# Calculated maximum atomic spin moments of crystals of two elements

Here we consider 11 crystals of two elements and report their maximum atomic spin moments, which were calculated at the v2-sregTM level with VASP. Before these calculations, the crystal structures had been relaxed with PBEsol. The mean atomic mass simply reflects the formula of each crystal and is not a calculated result.

<table>
<tr><th>crystal</th><th>structure</th><th>max. spin moment of an atom (μB)</th><th>mean atomic mass (u)</th></tr>
<tr><td>FePb</td><td>P6/mmm</td><td>2.4</td><td>131.5</td></tr>
<tr><td>VPd3</td><td>I4/mmm</td><td>0.6</td><td>92.6</td></tr>
<tr><td>NiAg</td><td>P4/mmm</td><td>0.4</td><td>83.3</td></tr>
<tr><td>FeSe</td><td>NiAs type</td><td>2.1</td><td>67.4</td></tr>
<tr><td>FeGe</td><td>P6/mmm</td><td>1.5</td><td>64.2</td></tr>
<tr><td>FeCo3</td><td>Cu3Au type</td><td>2.6</td><td>58.2</td></tr>
<tr><td>MnNi</td><td>CsCl type</td><td>3.5</td><td>56.8</td></tr>
<tr><td>TiCo3</td><td>Cu3Au type</td><td>1.1</td><td>56.2</td></tr>
<tr><td>TiCu</td><td>Pmma</td><td>0.2</td><td>55.7</td></tr>
<tr><td>AlCo3</td><td>Cu3Au type</td><td>1.4</td><td>50.9</td></tr>
<tr><td>Fe2B</td><td>I4/mcm</td><td>2.0</td><td>40.8</td></tr>
</table>

Knowing the mean atomic mass of a crystal in this set says little about its maximum atomic spin moment. Although the mean atomic mass of MnNi (56.8 u) is close to that of TiCu (55.7 u), the maximum atomic spin moment is quite different: 3.5 μB for MnNi against 0.2 μB for TiCu. The largest maximum atomic spin moment in the table belongs to MnNi (3.5 μB), and the smallest to TiCu (0.2 μB).